**Calculated values for crystals of space group I4/mmm: densities of states near the Fermi level**

For 9 crystals of space group I4/mmm, the densities of states near the Fermi level were computed with FLEUR MaX-R8.1 using PBE. The values are collected in the table below. The structures used here are those obtained from a preceding relaxation with r2SCAN. As for the mean atomic mass, it follows from the formula alone and is not a product of the calculations.

| crystal | DOS within 0.2 eV of the Fermi level (states/eV per atom) | mean atomic mass (u) |
|---|---|---|
| LaPd2As2 | 0.329 | 100 |
| TlAg2Se2 | 0.702 | 116 |
| Nb4CN2 | 0.472 | 59 |
| ScAl2InAs4 | 0.393 | 64 |
| CuAgSn | 0.322 | 97 |
| MgPd3 | 0.877 | 86 |
| Ta4CN2 | 0.417 | 109 |
| CaPd2As2 | 0.378 | 81 |
| LaPd2Ge2 | 0.556 | 99 |

Across these crystals, density of states near the Fermi level and mean atomic mass appear to vary independently of one another.